## Worked example on crystals that contain selenium: effective electron mass, minimum direct gap and effective hole mass

The values in the table were not taken from experiment but calculated with PBE+D3(BJ) in GPAW: they gave the effective electron mass, minimum direct gap and effective hole mass of 7 crystals that contain selenium. Before these calculations, the crystal structures had been relaxed with PBEsol. Unlike the other columns, the mean atomic mass was not calculated but taken from the chemical formula.

```
crystal           mean atomic mass (u)  electron mass (mₑ)  minimum direct gap (eV)  hole mass (mₑ)
AlGaSe3 (Cm)                        67               0.172                     1.00             0.8
Rb2SeI3Cl3 (R3m)                    82               0.410                     1.46             1.1
ZnGa2Se4 (I-4)                      74               0.139                     1.58             0.3
In4TeSeS2 (Pm)                      91               0.264                     1.18             0.4
AlGaIn2Se6 (Cm)                     80               0.257                     1.21             0.6
MgZn3Se4 (I-42m)                    67               0.126                     1.65             0.3
Ga2HgSe4 (I-4)                      94               0.114                     1.07             0.2
```

In this set, the effective hole mass ranged from 0.2 mₑ for Ga2HgSe4 to 1.1 mₑ for Rb2SeI3Cl3. As a rule, though not without exceptions, the crystals with the larger effective electron mass were also those with the larger effective hole mass. One exception was In4TeSeS2. Its effective electron mass of 0.264 mₑ was larger than the 0.172 mₑ of AlGaSe3, but its effective hole mass of 0.4 mₑ was smaller than the 0.8 mₑ of AlGaSe3.